Calculated values (HSE06, VASP 6.6.1) of the electron affinity, band gap and ionisation energy are tabulated for 14 films with (10-10) faces. The calculations used structures previously relaxed with PBE.

| crystal | crystal structure | film | electron affinity (eV) | band gap (eV) | ionisation energy (eV) |
|---|---|---|---|---|---|
| HgS(10-10) | wurtzite | 14.7 Å | 5.1 | 1.03 | 6.134 |
| Sc4Al3Ga2N9(10-10) | – | 8 Å, Ga at the surface | 4.9 | 0.91 | 5.792 |
| InAs(10-10) | wurtzite | 15.1 Å | 4.3 | 0.92 | 5.216 |
| Cd2SeS(10-10) | – | 8 Å, S at the surface | 4.1 | 2.42 | 6.555 |
| CdSe(10-10) | – | 8 Å, Se at the surface | 4.1 | 2.19 | 6.275 |
| SnPb2Te2Se(10-10) | P-3m1 | 11.8 Å | 3.9 | 0.80 | 4.736 |
| MgTe(10-10) | – | 7 Å, Te at the surface | 3.9 | 2.19 | 6.121 |
| Cd2TeSe(10-10) | – | 8 Å, Te at the surface | 3.8 | 1.76 | 5.585 |
| LaCuO2(10-10) | R-3m | 6.7 Å | 3.8 | 1.31 | 5.107 |
| Mg2TeS(10-10) | – | 7 Å, S at the surface | 3.7 | 2.20 | 5.903 |
| AlP(10-10) | wurtzite | 16.8 Å | 3.6 | 2.55 | 6.144 |
| Li3Bi(10-10) | P6_3/mmc | 8.3 Å | 3.4 | 0.38 | 3.810 |
| Sc2AlN3(10-10) | – | 8 Å, Sc at the surface | 2.8 | 1.61 | 4.399 |
| BN(10-10) | wurtzite | 8.9 Å | 2.0 | 5.14 | 7.185 |

The ionisation energy ranges from 3.810 eV for Li3Bi(10-10) to 7.185 eV for BN(10-10). The band gap and the ionisation energy tend to increase together.

Against the tendency, the ionisation energy of Sc2AlN3(10-10) is lower than that of Sc4Al3Ga2N9(10-10) (4.399 eV against 5.792 eV), although Sc2AlN3(10-10) has the larger band gap (1.61 eV against 0.91 eV). A further exception is found for Cd2TeSe(10-10) and HgS(10-10): Cd2TeSe(10-10) has the larger band gap (1.76 eV against 1.03 eV), yet its ionisation energy is lower than that of HgS(10-10) (5.585 eV against 6.134 eV).